Results for crystals that contain cobalt: formation energy, density and mean nearest-neighbour distance

Calculations with SevenNet-l3i5 in SevenNet yield the formation energy, density and mean nearest-neighbour distance for 10 crystals that contain cobalt. These values make up the table. The column of mean atomic masses is taken from the formulas rather than computed.

```
crystal	structure	formation energy (eV/atom)	mean atomic mass (u)	density (g/cm³)	mean nearest-neighbour distance (Å)
MnCoBi2Sb2	Pm	0.01	129.23	9.2	2.619
MnCoNiPt	Pmmm	-0.14	91.91	12.0	2.593
TiTa2Co9	P-3m1	-0.28	78.35	10.8	2.556
CoNi6Pd	R-3m	0.11	64.69	9.3	2.388
YCo5	P6/mmm	-0.15	63.93	7.7	2.501
MnCoGe	P6_3/mmc	-0.23	62.17	8.4	2.423
TiCo6SiGe5	P6mm	-0.36	60.98	7.9	2.422
AlGaFe2Co4	P4/nmm	-0.34	55.52	7.9	2.473
CoPdSi2	Pmc2_1	-0.54	55.38	6.8	2.332
Al3CoNi2	P-3m1	-0.67	42.88	6.0	2.465
```

Among these crystals, MnCoBi2Sb2 reaches the largest mean nearest-neighbour distance. The crystal with the smallest mean nearest-neighbour distance is CoPdSi2. On the whole, the crystals with the larger mean nearest-neighbour distance are also those with the higher mean atomic mass. Compare AlGaFe2Co4 with CoNi6Pd. The mean nearest-neighbour distance is 2.473 Å for AlGaFe2Co4 and 2.388 Å for CoNi6Pd. The mean atomic mass, however, is 55.52 u for AlGaFe2Co4 and 64.69 u for CoNi6Pd, so it is lower for AlGaFe2Co4. The tendency also fails for Al3CoNi2 and TiCo6SiGe5. The mean nearest-neighbour distance is larger for Al3CoNi2 (2.465 Å) than for TiCo6SiGe5 (2.422 Å). The mean atomic mass, by contrast, is lower for Al3CoNi2 (42.88 u) than for TiCo6SiGe5 (60.98 u).